Calculated surface energy and mean nearest-neighbour distance for films that contain tungsten

For 18 films that contain tungsten the calculated surface energy and mean nearest-neighbour distance are given below. The calculations used SevenNet-0 and were run in SevenNet 0.13.0.

| crystal | crystal structure | film | surface energy (J/m²) | mean nearest-neighbour distance (Å) |
|---|---|---|---|---|
| WN2(11-20) | P6_3/mmc | 5.9 Å | 1.46 | 1.536 |
| ZnWO4(001) | P2/c | 7.5 Å | 1.00 | 1.900 |
| VWN2(100) | Imm2 | 8.5 Å | 1.77 | 2.016 |
| WN(11-20) | WC type | 5.7 Å | 1.11 | 2.062 |
| Ti5WC6(100) | C2/m | 12.8 Å | 1.93 | 2.112 |
| Cr2WSi6(001) | C222 | 6.4 Å | 1.61 | 2.469 |
| W5Mo(010) | Cmmm | 4.5 Å | 2.91 | 2.502 |
| Mn2AlW(110) | Heusler | 8.3 Å | 2.31 | 2.515 |
| TiV2W(110) | Heusler | 8.7 Å | 2.55 | 2.561 |
| ZrWSi2(010) | Pmc2_1 | 20.0 Å | 2.15 | 2.563 |
| WMo5(100) | C2/m | 15.4 Å | 2.82 | 2.580 |
| TiTaW2(010) | Cmm2 | 4.5 Å | 2.47 | 2.604 |
| TaNbW2Mo2(010) | Amm2 | 4.5 Å | 2.56 | 2.614 |
| WGe2(001) | I4/mmm | 12.3 Å | 0.13 | 2.651 |
| WMo3(010) | Cmmm | 6.7 Å | 3.13 | 2.668 |
| WMo2(001) | Fmmm | 20.0 Å | 2.48 | 2.686 |
| NbW(100) | Cmmm | 6.4 Å | 3.42 | 2.692 |
| TaW(100) | Cmmm | 6.5 Å | 3.45 | 2.693 |

There is a tendency for surface energy and mean nearest-neighbour distance to go up together, with some exceptions. The tendency does not hold for W5Mo(010) and WGe2(001). Although W5Mo(010) has the higher surface energy, 2.91 J/m² compared with 0.13 J/m², its mean nearest-neighbour distance of 2.502 Å is smaller than the 2.651 Å of WGe2(001). The surface energy is highest for TaW(100), with 3.45 J/m², and lowest for WGe2(001), with 0.13 J/m². The mean surface energy is 1.45 J/m² for the 3 crystals that contain nitrogen and 2.33 J/m² for the rest.